### A comparison of elastic constant C12 and Young's modulus in crystals that contain tellurium

The table below lists the elastic constant C12 and Young's modulus of 7 crystals that contain tellurium. All values were calculated with LDA in CP2K.

```
crystal,structure,C12 (GPa),Young's modulus (GPa)
MnTe,rock salt,16,92.5
Zn2CdTe3,P3m1,35,56.3
GaTlGe2Te2,R3m,22,51.0
GaTlTeSe,R3m,22,43.6
In4TeSeS2,P3m1,26,40.7
In2Te5,I4/m,7,39.9
CdHgTeS,P3m1,44,39.5
```

CdHgTeS has the highest elastic constant C12 in the table (44 GPa), while the lowest elastic constant C12 belongs to In2Te5 (7 GPa). Comparing the Young's modulus with the elastic constant C12 does not show a clear pattern in this table. The elastic constant C12 of In2Te5 is 7 GPa and that of CdHgTeS is 44 GPa, a clear difference, even though their Young's modulus is nearly the same (39.9 GPa and 39.5 GPa).